The following values of net spin moment per atom and Fermi velocity were computed for 14 crystals that contain aluminium. All calculations were performed with PBE in Quantum ESPRESSO 7.5.

\begin{tabular}{lrr}
\hline
crystal & net moment per atom (μB) & mean Fermi velocity (×10⁵ m/s) \\
\hline
Zr2MnAl (Heusler) & 0.02 & 2.559 \\
AlCoRuSn (P4mm) & 0.09 & 4.067 \\
Al2CoCu (P4/mmm) & 0.11 & 5.254 \\
AlInCoCu (P4mm) & 0.14 & 5.971 \\
Al3Co (R-3m) & 0.15 & 5.325 \\
AlFe2W (Heusler) & 0.22 & 1.827 \\
TiAlCoIr (P4mm) & 0.24 & 2.512 \\
AlCoCu2 (R3m) & 0.31 & 3.113 \\
AlCoNiPt (P4mm) & 0.38 & 2.260 \\
AlCoNiIr (F-43m) & 0.57 & 2.594 \\
AlCo2Ni (P-6m2) & 0.90 & 1.936 \\
AlFeAsN (P3m1) & 0.93 & 3.070 \\
MnAlAu2 (Heusler) & 0.98 & 7.990 \\
AlCo3 (P-3m1) & 1.11 & 2.550 \\
\hline
\end{tabular}

The highest Fermi velocity in the table is found for MnAlAu2, at 7.990 ×10⁵ m/s, and the lowest Fermi velocity for AlFe2W, at 1.827 ×10⁵ m/s. If the crystals are sorted by Fermi velocity, the values of net spin moment per atom show no recognisable trend.

If AlCoCu2 is compared with AlFeAsN, the values of Fermi velocity, 3.113 ×10⁵ m/s and 3.070 ×10⁵ m/s, are seen to be close, while those of net spin moment per atom, 0.31 μB and 0.93 μB, are not. If the crystals that contain nickel are taken separately, 3 in number, their mean Fermi velocity is found to be 2.263 ×10⁵ m/s, compared with 4.022 ×10⁵ m/s for the remainder.